Fermi velocity, density and mean nearest-neighbour distance of crystals that contain palladium

Here we have 11 crystals that contain palladium, and the table gives their Fermi velocity, density and mean nearest-neighbour distance as we calculate them with PBE in Quantum ESPRESSO.

<table>
<tr><th>crystal</th><th>mean Fermi velocity (×10⁵ m/s)</th><th>density (g/cm³)</th><th>mean nearest-neighbour distance (Å)</th></tr>
<tr><td>NiPdSi (half-Heusler)</td><td>4.73</td><td>7.55</td><td>2.3986</td></tr>
<tr><td>CoNi2Pd (P-6m2)</td><td>2.74</td><td>9.61</td><td>2.4893</td></tr>
<tr><td>FeCo2Pd (P4mm)</td><td>3.34</td><td>9.38</td><td>2.5044</td></tr>
<tr><td>Co2NiPd (P-6m2)</td><td>3.06</td><td>9.61</td><td>2.5046</td></tr>
<tr><td>Cu2PdSn (P-6m2)</td><td>7.34</td><td>8.41</td><td>2.5233</td></tr>
<tr><td>Fe2CoPd (P-6m2)</td><td>2.26</td><td>9.04</td><td>2.5340</td></tr>
<tr><td>Fe2PdPt (P4/mmm)</td><td>4.60</td><td>12.31</td><td>2.6896</td></tr>
<tr><td>InCuAgPd (P3m1)</td><td>8.32</td><td>9.53</td><td>2.7352</td></tr>
<tr><td>InPd (WC type)</td><td>7.31</td><td>9.75</td><td>2.8011</td></tr>
<tr><td>AgAu2Pd (P-6m2)</td><td>7.96</td><td>14.70</td><td>2.8725</td></tr>
<tr><td>Au3Pd (Cu3Au type)</td><td>8.22</td><td>16.81</td><td>2.8988</td></tr>
</table>

Au3Pd has the highest density in the table, 16.81 g/cm³, and NiPdSi has the lowest, 7.55 g/cm³. When the density goes up, the mean nearest-neighbour distance mostly goes up with it. One exception shows up with CoNi2Pd and Fe2CoPd: CoNi2Pd has the higher density (9.61 g/cm³ against 9.04 g/cm³), and still its mean nearest-neighbour distance is smaller, 2.4893 Å against 2.5340 Å.